# Calculated Poisson's ratio, minimum optical phonon frequency, Debye temperature and shear modulus of crystals that contain niobium

The following values are calculated, not measured: Poisson's ratio, minimum optical phonon frequency, Debye temperature and shear modulus for 13 crystals that contain niobium, obtained with PET-MAD-S 1.6 in UPET.

```
crystal,structure,Poisson's ratio,min. optical phonon at Γ (cm⁻¹),elastic Debye temperature (K),shear modulus (GPa)
ZrNb3C4,Pmmm,0.2334,109.56,705.4,174.9
ZrTi2NbN4,Cmmm,0.2745,-162.13,667.4,128.7
Ta2NbN3,P-6m2,0.1839,119.63,618.1,220.9
Nb2W2CN3,P3m1,0.2090,98.27,607.8,195.7
HfNbC2,P4/mmm,0.2147,161.05,596.3,177.7
Nb6AlSiC4,P-6m2,0.2645,74.88,565.2,112.3
Ta6NbC7,R-3m,0.2669,60.91,474.0,137.4
Ta4NbP5,P-6m2,0.2244,75.27,433.9,111.5
Hf4NbN5,I4/mmm,0.3022,56.43,425.3,105.5
NbIrRu2,P4/mmm,0.2820,119.71,414.6,129.2
NbPtRh2,P4/mmm,0.2741,113.95,413.1,129.7
Nb3Mo2N5,R-3m,0.4219,-172.45,344.9,42.6
NbMo,Cmme,0.3245,86.42,325.9,58.3
```

On the whole, the shear modulus follows the minimum optical phonon frequency: where the minimum optical phonon frequency is higher, the shear modulus is usually higher too. One departure from the trend: NbIrRu2 has a higher minimum optical phonon frequency than Nb2W2CN3 (119.71 cm⁻¹ versus 98.27 cm⁻¹), while its shear modulus is lower (129.2 GPa versus 195.7 GPa). As is conventional, the table reports imaginary frequencies with a negative sign. A structure showing one or more of them is not stable in the form considered.